# Computed density, volume per atom and band gap for crystals of space group Cm that contain phosphorus

The table lists the calculated density, volume per atom and band gap of 9 crystals of space group Cm that contain phosphorus, obtained at the LDA level with GPAW. No calculation was needed for the mean atomic mass, which followed from each formula.

```
crystal	density (g/cm³)	volume per atom (Å³)	band gap (eV)	mean atomic mass (u)
Ta2W2Mo2As5P	11.695	15.70	0.00	110.59
B2AsP	4.310	12.28	0.92	31.88
Al2In2As3P	4.657	24.04	0.70	67.42
TaWMoAs2P	11.502	15.44	0.00	106.93
Al3GaAsP3	3.204	20.63	1.37	39.81
Al6As5P	3.573	21.98	1.31	47.29
Al4AsP3	2.774	20.63	1.31	34.47
TaNbP2	9.150	15.24	0.00	83.95
AlIn5Sb5P	5.582	30.76	0.00	103.40
```

The highest density belonged to Ta2W2Mo2As5P (11.695 g/cm³), the lowest to Al4AsP3 (2.774 g/cm³). Broadly, the crystals with the larger band gaps were those with the lower densities. A counterexample came from Al3GaAsP3 and Al4AsP3: with 1.37 eV the band gap of Al3GaAsP3 was larger than the 1.31 eV of Al4AsP3, but its density of 3.204 g/cm³ was higher than 2.774 g/cm³. The 3 crystals that contain tantalum had a mean density of 10.782 g/cm³, the rest one of 4.017 g/cm³.